The elastic constant C11 and lattice parameter a of crystals of space group Pm-3m that contain oxygen

For this part of the work we calculated the elastic constant C11 and lattice parameter a of 7 crystals of space group Pm-3m that contain oxygen, using PET-OMat-S as implemented in UPET, and the results are collected in the table below.

| crystal | C11 (GPa) | a (Å) |
|---|---|---|
| NbO | 478 | 4.262 |
| CdCu3O4 | 182 | 4.422 |
| Ca3TaO4 | 252 | 4.698 |
| MnCd3O4 | 184 | 4.724 |
| SrCd3O4 | 175 | 4.894 |
| CdSn3O4 | 140 | 5.038 |
| Ba3SrO4 | 124 | 5.530 |

The elastic constant C11 ranges from 124 GPa for Ba3SrO4 up to 478 GPa for NbO. There is a general tendency for the elastic constant C11 to be lower where the lattice parameter a is larger, even if not every crystal follows it.

The comparison between Ca3TaO4 and CdCu3O4 runs the other way. Although the lattice parameter a of Ca3TaO4 is larger, at 4.698 Å against 4.422 Å, its elastic constant C11 is higher, at 252 GPa against 182 GPa. The mean elastic constant C11 of the 4 crystals that contain cadmium is 170 GPa. The crystals that remain have a mean elastic constant C11 of 285 GPa.